**Computed elastic constant C44 and Young's modulus across crystals that contain magnesium**

Below are 11 crystals that contain magnesium with their elastic constant C44 and Young's modulus, each calculated in UPET using PET-OMat-S.

| crystal | C44 (GPa) | Young's modulus (GPa) |
|---|---|---|
| MgCuS2 (P-4m2) | 14 | 31.7 |
| MgCd2Te3 (I-4m2) | 18 | 33.7 |
| MgZnTe2 (P-4m2) | 21 | 42.7 |
| CaYbMg4 (P-6m2) | 18 | 49.5 |
| YMgInAu (F-43m) | 26 | 50.1 |
| Mg2ZrHfS6 (R3) | 29 | 79.0 |
| MgGeP2 (I-42d) | 46 | 84.9 |
| MgSiP2 (I-42d) | 51 | 86.0 |
| Mg3ZnSe4 (Pm-3m) | 39 | 95.5 |
| Mg5Co9P7 (P-6) | 72 | 170.1 |
| MgZr11Si8 (P4/m) | 100 | 202.5 |

As a rule, where the elastic constant C44 is higher, the Young's modulus is higher too. Not every pair follows the rule. The elastic constant C44 of MgZnTe2 is higher than that of CaYbMg4, 21 GPa against 18 GPa, yet its Young's modulus, 42.7 GPa, is lower than that of CaYbMg4, 49.5 GPa. The Young's modulus is highest for MgZr11Si8, at 202.5 GPa, and lowest for MgCuS2, at 31.7 GPa.